Computed elastic constant C44 and formation energy for a set of crystals of space group P3m1

For each of 17 crystals of space group P3m1, we calculated the elastic constant C44 and formation energy with PET-OMAD-S, using UPET 0.3.1, and the results are collected in the table below.

```
crystal,C44 (GPa),formation energy (eV/atom)
AlB5N6,152,-1.165
GePb2C,19,1.033
GaInAs2N4,34,0.358
ScAlN2,69,-1.546
Ga3SbAsP,31,-0.232
CdHg3TeS3,11,-0.255
W5MoN6,78,-0.256
CuAsS2,23,-0.168
TiVMoN3,157,-1.153
InCuAu2Bi,11,-0.007
Cu2AuI3,11,-0.146
TiWSeS,156,-0.658
ZrHfWC3,206,-0.672
Ti3V3Al2C4,139,-0.732
InAg2Au,35,0.011
Al2InB3N6,105,-0.680
Al2Ga2SbP3,29,-0.322
```

Averaged over the 3 crystals that contain titanium, the elastic constant C44 is 151 GPa. For the remaining crystals the average is 58 GPa. If you sort the table by elastic constant C44, you will find that a higher elastic constant C44 generally means a lower formation energy. Look at GaInAs2N4 and CdHg3TeS3 to see that the rule is not strict: GaInAs2N4 has a higher elastic constant C44 (34 GPa against 11 GPa), but a higher formation energy (0.358 eV/atom against -0.255 eV/atom). Another exception is found with TiWSeS and ScAlN2. TiWSeS has the higher elastic constant C44 of the two (156 GPa against 69 GPa), yet its formation energy is higher than that of ScAlN2 (-0.658 eV/atom against -1.546 eV/atom).